This table holds calculated outward shift of the neighbours and density of states near the Fermi level for 8 point defects in crystals that contain hafnium. The calculations used PBE and were run in VASP.

| crystal | crystal structure | defect | mean outward shift of neighbours (Å) | DOS within 0.4 eV of the Fermi level (states/eV per atom) |
|---|---|---|---|---|
| HfTiN2 | P-6m2 | N vacancy, cell of 35 atoms | 0.041 | 0.329 |
| HfBe5 | P6/mmm | Be vacancy (8-fold site), cell of 53 atoms | 0.011 | 0.269 |
| Zr2HfN3 | P-3m1 | N vacancy (next to 6 Zr), cell of 23 atoms | 0.044 | 0.354 |
| HfN | rock salt | N vacancy, cell of 31 atoms | -0.009 | 0.328 |
| HfWN2 | P-6 | Hf vacancy (3-fold site), cell of 35 atoms | 0.054 | 0.243 |
| Hf4Al2CN | P-3m1 | Al vacancy, cell of 31 atoms | -0.010 | 0.429 |
| HfNbAlC | P-3m1 | C vacancy (next to 6 Nb), cell of 31 atoms | 0.020 | 0.502 |
| Hf6Ta2TeSe14S | – | Hf vacancy (site 3 of 4), sheet, cell of 23 atoms | -0.043 | 0.280 |

The outward shift of the neighbours is largest for the Hf vacancy in HfWN2 (0.054 Å) and smallest for the Hf vacancy in Hf6Ta2TeSe14S (-0.043 Å). Knowing the outward shift of the neighbours of a crystal in this set says little about its density of states near the Fermi level. Crystals that contain nitrogen (5 of them) average 0.024 Å in outward shift of the neighbours, while the others average -0.004 Å.